**Calculated Debye temperature, elastic constant C11 and mean nearest-neighbour distance of crystals of space group P-42m**

For 12 crystals of space group P-42m, the table shows the Debye temperature, elastic constant C11 and mean nearest-neighbour distance. These were obtained from PET-OMat-S calculations in UPET 0.3.1.

| crystal | elastic Debye temperature (K) | C11 (GPa) | mean nearest-neighbour distance (Å) |
|---|---|---|---|
| Li2HgI4 | 99 | 14.03 | 2.8043 |
| In4SbAs2P | 230 | 67.57 | 2.6675 |
| Ga4SbAs2P | 313 | 92.34 | 2.4792 |
| Zn3Al5Au4 | 125 | 94.13 | 2.6104 |
| Al4SbAs2P | 369 | 96.97 | 2.4738 |
| Si14GeSn | 525 | 136.01 | 2.3904 |
| Mn3ZnF8 | 315 | 141.11 | 2.0975 |
| YAl2InN4 | 489 | 200.89 | 2.0142 |
| ScAlGa2N4 | 591 | 228.00 | 1.9594 |
| ScAl2GaN4 | 652 | 233.09 | 1.9527 |
| B4SbAs2P | 627 | 239.19 | 2.0656 |
| ScGaB2N4 | 537 | 296.54 | 1.7449 |

As a tendency, the elastic constant C11 is lower in crystals whose mean nearest-neighbour distance is larger. This does not hold for every pair. B4SbAs2P and ScAlGa2N4 go against this tendency. The mean nearest-neighbour distance of B4SbAs2P is larger, 2.0656 Å against 1.9594 Å. Yet its elastic constant C11 is higher, 239.19 GPa against 228.00 GPa. The elastic constant C11 ranges from 14.03 GPa for Li2HgI4 to 296.54 GPa for ScGaB2N4.